Calculated band gaps for crystals of space group R3 that contain oxygen

For 8 crystals of space group R3 that contain oxygen I computed the band gaps with PBE in CP2K 2026.2, and the results are collected in the table below. The geometries used here come from an earlier relaxation with PBEsol. The mean atomic mass in the table is not a calculated result but follows directly from the formula.

```
crystal      band gap (eV)  mean atomic mass (u)
Li7NbO6               3.86                 16.96
Li2ZrTeO6             2.84                 32.87
LuY3O6                4.49                 53.77
GaAuSn2O6             0.00                 60.01
MnNiBi2O6             0.92                 62.76
Li2Sb2Te3O3           0.00                 68.82
Ce2SnPbO6             1.41                 70.21
Pt3TeO6               0.00                 80.88
```

On the whole, a larger band gap goes along with a lower mean atomic mass in this set. The trend breaks for Ce2SnPbO6 relative to GaAuSn2O6, where a larger band gap (1.41 eV rather than 0.00 eV) comes with a mean atomic mass that is higher, namely 70.21 u rather than 60.01 u.